Calculated change in volume per atom and distance to the site's neighbours of point defects in crystals that contain iridium

Here you'll find 17 point defects in crystals that contain iridium. For each, the change in volume per atom and distance to the site's neighbours were calculated with PBE in VASP 6.6.1.

| crystal | crystal structure | defect | change in volume (%) | mean distance to neighbours (Å) |
|---|---|---|---|---|
| Ir5Sn7 | I4mm | 14.3% Sb | 0.4 | 3.027 |
| Pt4Ir | I4/m | 4.17% Ga | −0.2 | 2.765 |
| PdIrSi2 | Pmm2 | 8.33% Ga | 0.5 | 2.746 |
| Rh2Ir | CdI2 type | 25% Ag, −1.6% biaxial strain in the (0001) plane | 0.8 | 2.725 |
| Ir | fcc | Ru-doped, cell of 27 atoms | −0.2 | 2.721 |
| LaIr2 | cubic Laves | 6.25% Cu | −0.4 | 2.714 |
| LaIr2As2 | P4/nmm | Sb-doped, cell of 30 atoms | 2.0 | 2.711 |
| Ti2PtIrSi4 | Pm | 25% Sc | 2.3 | 2.701 |
| Co3IrSi4 | R3 | 6.25% Ge | 0.8 | 2.647 |
| Pt3IrSi4 | Pm | 25% Ga | 2.0 | 2.646 |
| AlIr | P3m1 | Si-doped, −3% biaxial strain in the (0001) plane, cell of 32 atoms | −0.2 | 2.645 |
| NiPtIr2Si4 | Pm | 25% Ga | 2.5 | 2.600 |
| Al2Ir | P4/mmm | Ni-doped, cell of 24 atoms | −1.1 | 2.572 |
| CaLiIrH6 | F-43m | Na-doped, cell of 36 atoms | 2.1 | 2.558 |
| TiIrO4 | Cmmm | In-doped, cell of 24 atoms | 2.4 | 2.142 |
| HfNbIr2O8 | C2/m | 12.5% N | 0.9 | 2.031 |
| IrWO4 | Cmmm | Cr-doped, cell of 24 atoms | −1.6 | 2.009 |

Knowing the distance to the site's neighbours of a crystal here doesn't tell you much about its change in volume per atom. The mean change in volume per atom is 1.6 % across the 5 crystals that contain silicon, compared with 0.4 % across the others. Among these, NiPtIr2Si4 with 25% Ga has the largest change in volume per atom (2.5 %) and Cr-doped IrWO4 has the smallest change in volume per atom (−1.6 %). Compare LaIr2 with 6.25% Cu and Sb-doped LaIr2As2: almost the same distance to the site's neighbours, at 2.714 Å and 2.711 Å, but a change in volume per atom of −0.4 % against 2.0 %.